The data set covers 9 crystals of space group Cm. For each of them it gives the formation energy, mean nearest-neighbour distance and density, calculated with PBEsol using Quantum ESPRESSO 7.5.

| crystal | formation energy (eV/atom) | mean nearest-neighbour distance (Å) | density (g/cm³) |
|---|---|---|---|
| Si5GeC2 | 0.4270 | 1.9051 | 3.267 |
| GeSiC2 | 0.0438 | 1.9040 | 4.669 |
| AlIn4SbAs5P | −0.1040 | 2.5527 | 5.118 |
| AlInSbP | −0.1599 | 2.5216 | 4.566 |
| Al4InSb2As3 | −0.2479 | 2.5145 | 4.365 |
| Cr5Te3S5 | −0.4537 | 2.4475 | 5.474 |
| Ta2V3CN4 | −1.1142 | 2.0764 | 10.232 |
| NaLi7O4 | −1.7371 | 1.9458 | 2.110 |
| Li4VInO6 | −2.1022 | 1.8077 | 3.483 |

At the top end of the formation energy range stands Si5GeC2 with 0.4270 eV/atom. The bottom end is Li4VInO6 with −2.1022 eV/atom. In this table, formation energy and mean nearest-neighbour distance show no clear relation.

These results say nothing about whether each crystal can be made. A number of them exist only on paper.